**Transverse speed of sound, Poisson's ratio and bulk modulus computed for crystals that contain lutetium**

Below are transverse speed of sound, Poisson's ratio and bulk modulus of 18 crystals that contain lutetium. All values were calculated with SevenNet-0 using SevenNet.

```json
[
  {"crystal": "CsLuC2O6 (C2/c)", "transverse speed of sound (km/s)": 1.753, "Poisson's ratio": 0.34, "bulk modulus (GPa)": 38},
  {"crystal": "LuAsS4 (I4_1/amd)", "transverse speed of sound (km/s)": 1.925, "Poisson's ratio": 0.33, "bulk modulus (GPa)": 41},
  {"crystal": "LuNiAg2O4 (C2/m)", "transverse speed of sound (km/s)": 1.758, "Poisson's ratio": 0.39, "bulk modulus (GPa)": 102},
  {"crystal": "LuAlGaInO6 (Cm)", "transverse speed of sound (km/s)": 2.916, "Poisson's ratio": 0.28, "bulk modulus (GPa)": 108},
  {"crystal": "LiLuRhSb (F-43m)", "transverse speed of sound (km/s)": 1.485, "Poisson's ratio": 0.41, "bulk modulus (GPa)": 114},
  {"crystal": "LuY2Bi3O9 (P31m)", "transverse speed of sound (km/s)": 1.924, "Poisson's ratio": 0.38, "bulk modulus (GPa)": 119},
  {"crystal": "Lu2AlGaO6 (Cm)", "transverse speed of sound (km/s)": 2.740, "Poisson's ratio": 0.30, "bulk modulus (GPa)": 120},
  {"crystal": "La2LuY3O9 (Cm)", "transverse speed of sound (km/s)": 2.688, "Poisson's ratio": 0.33, "bulk modulus (GPa)": 124},
  {"crystal": "LuYSc2O6 (R3)", "transverse speed of sound (km/s)": 3.505, "Poisson's ratio": 0.28, "bulk modulus (GPa)": 128},
  {"crystal": "LaLuTa2O8 (C2)", "transverse speed of sound (km/s)": 2.576, "Poisson's ratio": 0.32, "bulk modulus (GPa)": 139},
  {"crystal": "LuYSi2O7 (C2)", "transverse speed of sound (km/s)": 3.457, "Poisson's ratio": 0.32, "bulk modulus (GPa)": 142},
  {"crystal": "Lu3InO6 (Pm)", "transverse speed of sound (km/s)": 2.383, "Poisson's ratio": 0.35, "bulk modulus (GPa)": 145},
  {"crystal": "LuIr (CsCl type)", "transverse speed of sound (km/s)": 1.391, "Poisson's ratio": 0.40, "bulk modulus (GPa)": 151},
  {"crystal": "LaLu2AlO6 (R3)", "transverse speed of sound (km/s)": 2.806, "Poisson's ratio": 0.32, "bulk modulus (GPa)": 152},
  {"crystal": "LuScTa2O8 (P2)", "transverse speed of sound (km/s)": 2.757, "Poisson's ratio": 0.33, "bulk modulus (GPa)": 155},
  {"crystal": "Lu2AlGaO6 (C2/m)", "transverse speed of sound (km/s)": 3.208, "Poisson's ratio": 0.29, "bulk modulus (GPa)": 165},
  {"crystal": "LaLuAl2O6 (P4/mmm)", "transverse speed of sound (km/s)": 3.850, "Poisson's ratio": 0.27, "bulk modulus (GPa)": 198},
  {"crystal": "LaLuRh6B4 (P6/mmm)", "transverse speed of sound (km/s)": 2.564, "Poisson's ratio": 0.35, "bulk modulus (GPa)": 199}
]
```

- LiLuRhSb has the highest Poisson's ratio in the table, 0.41, and LaLuAl2O6 the lowest, 0.27.
- A higher Poisson's ratio tends to go with a lower transverse speed of sound in this set.
- LuScTa2O8 and LaLuTa2O8 go against this: LuScTa2O8 has the higher Poisson's ratio (0.33 against 0.32), yet its transverse speed of sound is higher, 2.757 km/s against 2.576 km/s.
- For the remaining entries the mean Poisson's ratio is 0.35, against 0.29 for the 5 that contain aluminium.